**Computed density, formation energy and mean nearest-neighbour distance for a set of crystals of two elements**

We calculated the density, formation energy and mean nearest-neighbour distance of 9 crystals of two elements with RPBE as implemented in SIESTA 5.4.2, and the values are collected in the table. The mean atomic mass column was determined from the composition alone and did not depend on the calculations.

```
crystal    structure  density (g/cm³)  formation energy (eV/atom)  mean nearest-neighbour distance (Å)  mean atomic mass (u)
HfN      zinc blende            10.60                     -1.5121                               2.1395                    96
RhO2          rutile             6.87                     -0.7022                               1.9806                    45
NbP         P6_3/mmc             5.19                     -0.5805                               2.4675                    62
NiSi            Pmmn             6.04                     -0.4003                               2.3719                    43
Al2Co           Fddd             4.43                     -0.3949                               2.4415                    38
Al2Cu          P-3m1             4.37                     -0.1021                               2.6148                    39
AuPb2         I4/mcm            12.16                     -0.0623                               3.1112                   204
NiSi        P6_3/mmc             4.48                      0.0750                               2.2879                    43
Co3Cu           Cmmm             8.68                      0.1278                               2.5251                    60
```

The mean atomic mass tended to be higher where the density was higher, with some exceptions. For RhO2 and NbP, the relation was reversed: RhO2 had the higher density (6.87 g/cm³, compared with 5.19 g/cm³), yet its mean atomic mass (45 u) was lower than that of NbP (62 u). Despite having heavier atoms, NbP is less dense than RhO2. Its atoms occupy 19.8 Å³ each, compared with 10.9 Å³ for RhO2, and this accounts for the difference. With 12.16 g/cm³, AuPb2 showed the highest density of all entries. At the other end, the density of Al2Cu was 4.37 g/cm³.